I calculated the volume per atom and density of 9 crystals of space group P3m1 with LDA, using GPAW, and collected the results in the following table. The mean atomic mass was not calculated in the runs. It was worked out from the chemical formula.

| crystal | volume per atom (Å³) | mean atomic mass (u) | density (g/cm³) |
|---|---|---|---|
| Hg2TeSe | 30.62 | 151.9 | 8.241 |
| GaInSbAs | 27.42 | 95.3 | 5.772 |
| AlIn3As3P | 25.26 | 78.4 | 5.153 |
| Hf2TeSeS2 | 22.98 | 104.6 | 7.561 |
| Ga2AsP | 21.15 | 61.3 | 4.815 |
| Ge5C | 18.70 | 62.5 | 5.552 |
| InBAsN | 15.68 | 53.6 | 5.679 |
| CoCuPdSn | 15.32 | 86.9 | 9.422 |
| LuScO3 | 11.32 | 53.6 | 7.859 |

Hg2TeSe had the largest volume per atom of all the crystals, 30.62 Å³, whereas the volume per atom of LuScO3 was the smallest, 11.32 Å³. Crystals with a higher mean atomic mass tended to have a larger volume per atom as well. This did not hold for CoCuPdSn and Ga2AsP. The mean atomic mass of CoCuPdSn was higher, 86.9 u against 61.3 u, yet its volume per atom was smaller, 15.32 Å³ against 21.15 Å³.